# Calculated band gaps of crystals of two elements

This table covers 12 crystals of two elements. Its columns give the band gaps, computed with HSEsol using VASP 6.6.1. The structures were relaxed beforehand. That was done with PBEsol. The mean atomic mass is the exception among the columns. It follows from the formula alone.

| crystal | band gap (eV) | mean atomic mass (u) |
|---|---|---|
| VO2 (fluorite) | 0.000 | 27.65 |
| TiO2 (P4_2/mnm) | 3.279 | 26.62 |
| CO2 (P3_221) | 8.332 | 14.67 |
| NbP (P6_3/mmc) | 0.000 | 61.94 |
| SiO2 (P3_121) | 7.569 | 20.03 |
| Si3Ge5 (P-43m) | 0.933 | 55.93 |
| As3P (R-3m) | 0.000 | 63.93 |
| AgI (wurtzite) | 2.377 | 117.39 |
| SiSe2 (P6_222) | 1.857 | 62.01 |
| SiO2 (Ima2) | 7.459 | 20.03 |
| GeO2 (P6_3/mmc) | 4.887 | 34.88 |
| KBr (rock salt) | 5.572 | 59.50 |

Now split the table. 6 crystals contain oxygen. Their mean band gap is 5.254 eV. The others average 1.790 eV. Put the band gap next to the mean atomic mass. Where the band gap is larger, the mean atomic mass is mostly lower. Compare AgI with VO2. The band gap is 2.377 eV for AgI and 0.000 eV for VO2. The mean atomic mass is 117.39 u for AgI and 27.65 u for VO2. So here the trend breaks, since the mean atomic mass of AgI is higher.